Table of change in volume per atom and distance to the site's neighbours for indium-doped crystals

For 9 indium-doped crystals, the change in volume per atom and distance to the site's neighbours were calculated with PBE using the unnamed code. The results are given in the table.

```
crystal      crystal structure                      defect  change in volume (%)  mean distance to neighbours (Å)
Mg2ZnCdTe4                  P1  In-doped, cell of 32 atoms                   2.2                            2.993
MgZnSe2                   P3m1  In-doped, cell of 36 atoms                   2.4                            2.773
Zn3Hg2PbSe6                 Cm  In-doped, cell of 36 atoms                   0.8                            2.692
ZnSnAs2                  P-4m2  In-doped, cell of 32 atoms                   2.4                            2.668
ZrTi2Pb3O9                P4mm  In-doped, cell of 30 atoms                   0.0                            2.363
PbTiO3                    I4/m  In-doped, cell of 40 atoms                  -0.6                            2.341
MgZnO2                   P-4m2  In-doped, cell of 32 atoms                   2.8                            2.125
MgZn2O3                   P3m1  In-doped, cell of 36 atoms                   2.5                            2.113
Zn3CdO4                     Cm  In-doped, cell of 32 atoms                   2.2                            2.112
```

Among the listed crystals, the distance to the site's neighbours is largest for In-doped Mg2ZnCdTe4 (2.993 Å) and smallest for In-doped Zn3CdO4 (2.112 Å). In this set of crystals, the change in volume per atom does not follow the distance to the site's neighbours in any clear way. With distance to the site's neighbours values of 2.692 Å and 2.668 Å, In-doped Zn3Hg2PbSe6 and In-doped ZnSnAs2 are nearly identical in this respect, yet their change in volume per atom values, 0.8 % and 2.4 %, differ clearly.